# Calculated mean nearest-neighbour distance, ionisation energy, minimum direct gap and electron affinity for films with (010) faces

Using PBE in the unnamed plane-wave code, the mean nearest-neighbour distance, ionisation energy, minimum direct gap and electron affinity were calculated for 9 films with (010) faces, and the results are tabulated below.

| crystal | crystal structure | film | mean nearest-neighbour distance (Å) | ionisation energy (eV) | minimum direct gap (eV) | electron affinity (eV) |
|---|---|---|---|---|---|---|
| TaNO(010) | P2_1/c | 5.1 Å | 1.9283 | 3.31 | 0.7 | 2.6 |
| AlGaIn2Sb4(010) | Cm | 6.8 Å | 2.7378 | 4.68 | 0.5 | 4.5 |
| Bi2Sb2Te5Se(010) | Cm | 6.4 Å | 2.8292 | 4.74 | 0.6 | 4.3 |
| TaAlN2O(010) | Cc | 9.2 Å | 1.8117 | 5.07 | 1.4 | 3.7 |
| Al6SbAs3P2(010) | Cm | 18.2 Å | 2.4249 | 5.12 | 1.4 | 3.8 |
| AlGa2AsP2(010) | – | 12 Å, As at the surface | 2.3740 | 5.26 | 1.7 | 4.2 |
| Cd2HgTe2Se(010) | Imm2 | 4.6 Å | 2.7104 | 5.31 | 1.5 | 3.8 |
| MgCd4Te4S(010) | Cm | 9.1 Å | 2.6889 | 5.53 | 1.6 | 3.9 |
| Ag2S(010) | Cmcm | 3.7 Å | 2.3969 | 5.79 | 2.3 | 3.6 |

The mean nearest-neighbour distance and the electron affinity broadly move together: crystals with a larger mean nearest-neighbour distance generally have a larger electron affinity. Compare Cd2HgTe2Se(010) with AlGa2AsP2(010): the mean nearest-neighbour distance is 2.7104 Å against 2.3740 Å, so larger for Cd2HgTe2Se(010), while the electron affinity of Cd2HgTe2Se(010) is smaller, 3.8 eV against 4.2 eV. The mean nearest-neighbour distance of Bi2Sb2Te5Se(010) is the largest in the table, at 2.8292 Å, and that of TaAlN2O(010) the smallest, at 1.8117 Å.